The table lists the mean nearest-neighbour distance, formation energy, band gap and effective electron mass of 9 crystals that contain oxygen. All values were calculated with r2SCAN+rVV10 in VASP.

```
crystal     structure  mean nearest-neighbour distance (Å)  formation energy (eV/atom)  band gap (eV)  electron mass (mₑ)
NiH2O2          P-3m1                                1.187                     -1.1472            2.5               1.557
WSnO5            I4mm                                1.858                     -1.8619            2.6               1.317
TaSn2BiO6        Pmm2                                2.057                     -1.8243            1.8               0.644
BaSc2B2O7         R32                                1.619                     -3.2076            4.5               0.636
Mg2ZnGe3O6         Pm                                1.911                     -1.7442            1.4               0.541
ZrWO5            I4mm                                1.871                     -2.7277            1.8               0.467
NaMgBO3          C2/c                                1.676                     -2.7033            4.7               0.467
MgCdPb2O4        P4mm                                2.178                     -1.5342            1.5               0.364
MgGeO3           P4mm                                1.861                     -2.1264            2.1               0.261
```

The mean nearest-neighbour distance and the band gap tend to move in opposite directions. A crystal with a larger mean nearest-neighbour distance usually has a smaller band gap. The trend does not hold for NaMgBO3 and NiH2O2. NaMgBO3 has a mean nearest-neighbour distance of 1.676 Å and NiH2O2 one of 1.187 Å. Still, the band gap of NaMgBO3 is larger: 4.7 eV against 2.5 eV. The band gap is largest for NaMgBO3, at 4.7 eV. It is smallest for Mg2ZnGe3O6, at 1.4 eV.

These calculations do not show whether all of these crystals can be made. Some of them exist only on paper.